## Work function and surface energy for a set of films with (100) faces

Below are the work function and surface energy of 13 films with (100) faces. They come from PBEsol calculations in VASP.

```
crystal	crystal structure	film	work function (eV)	surface energy (J/m²)
Nb2C(100)	Pnma	16.3 Å	3.3	3.41
FeCoTe2(100)	Imm2	5.9 Å	4.6	0.85
Y2AlSi2(100)	Immm	6.1 Å	3.7	1.58
CaCo2Si2(100)	I4/mmm	7.7 Å	4.1	2.00
TaNb3N4(100)	Imm2	7.4 Å	4.1	2.92
ZrCuSiAs(100)	P4/nmm	7.3 Å	4.6	1.81
Sn(100)	I4/mmm	9.9 Å	4.2	0.53
InCu2Au2Sn(100)	I4mm	6.0 Å	4.6	1.02
NaYBi(100)	I4/mmm	9.6 Å	3.3	0.65
In(100)	I4/mmm	6.7 Å	4.1	0.49
Mn2Sb(100)	P4/nmm	3.9 Å	4.2	1.30
HfSi2(100)	Fddd	3.8 Å	3.8	2.07
Ca2Sb(100)	I4/mmm	7.1 Å	3.0	0.70
```

For surface energy, Nb2C(100) stands at the top with 3.41 J/m². In(100) stands at the bottom with 0.49 J/m². Here, knowing the surface energy says little about the work function.